For 12 crystals that contain cadmium, minimum direct gaps were calculated with HSE06+D3(BJ), using VASP. The table gives the results. These calculations used structures already relaxed with PBE. No calculation went into the mean atomic mass. It is taken from the formula.

```
crystal            structure  mean atomic mass (u)  minimum direct gap (eV)
ZnCdGe2O6                 R3                 41.90                     3.51
CdHgTeSe                 R3m                129.89                     0.29
CdHgC2O6                 R-3                 43.30                     3.89
ZnCd2S3                 P3m1                 64.40                     2.26
CdHgSeS                 P3m1                106.01                     0.72
ZnCdSn2O6                 R3                 51.12                     2.83
Mg2CdAsCl3            P4/mmm                 48.90                     1.68
Cd4Hg2Se5S              P3m1                106.48                     0.72
Cd5PbSe6                P3m1                103.59                     1.65
Be2CdHgS4               P3m1                 57.41                     2.17
Zn2CdO3                 P3m1                 48.53                     1.52
CsCdF3      cubic perovskite                 60.46                     6.36
```

Sorting by minimum direct gap brings out an inverse trend. A larger minimum direct gap generally means a lower mean atomic mass. The tendency does not always hold. For ZnCd2S3, the minimum direct gap is larger than for Zn2CdO3 (2.26 eV against 1.52 eV), and still its mean atomic mass is higher (64.40 u against 48.53 u). The minimum direct gap ranges from 0.29 eV for CdHgTeSe to 6.36 eV for CsCdF3.